**Point defects in crystals that contain cadmium compared by maximum gap near the Fermi level and maximum atomic spin moment**

Here we have 8 point defects in crystals that contain cadmium, and for each one the maximum gap near the Fermi level and maximum atomic spin moment were calculated with PBE, using GPAW.

```
crystal    crystal structure                                      defect  max. gap near the Fermi level (eV)  max. spin moment of an atom (μB)
Na6CdCl8               Fm-3m                Na vacancy, cell of 29 atoms                                4.15                              0.05
MgCdPCl           I2_12_12_1           Cl interstitial, cell of 33 atoms                                1.28                              0.13
MgCdSn2O6                 R3  Sn vacancy (site 1 of 2), cell of 39 atoms                                1.13                              0.36
In2CdSe4               P-42m                In vacancy, cell of 27 atoms                                0.94                              0.08
CdS                 wurtzite                  As-doped, cell of 36 atoms                                0.68                              0.18
CdSnO3                  C2/m                Sn vacancy, cell of 29 atoms                                0.52                              0.51
Ca2CdHgS4               P3m1                   P-doped, cell of 32 atoms                                0.28                              0.27
CdSe             zinc blende                                      25% Mn                                0.23                              4.16
```

If you sort by maximum atomic spin moment, the maximum gaps near the Fermi level tend to drop as you go, so a larger maximum atomic spin moment mostly goes with a smaller maximum gap near the Fermi level. Compare the Sn vacancy in MgCdSn2O6 with As-doped CdS. The maximum atomic spin moment is larger for the Sn vacancy in MgCdSn2O6 (0.36 μB against 0.18 μB), but the maximum gap near the Fermi level of the Sn vacancy in MgCdSn2O6 is larger (1.13 eV against 0.68 eV).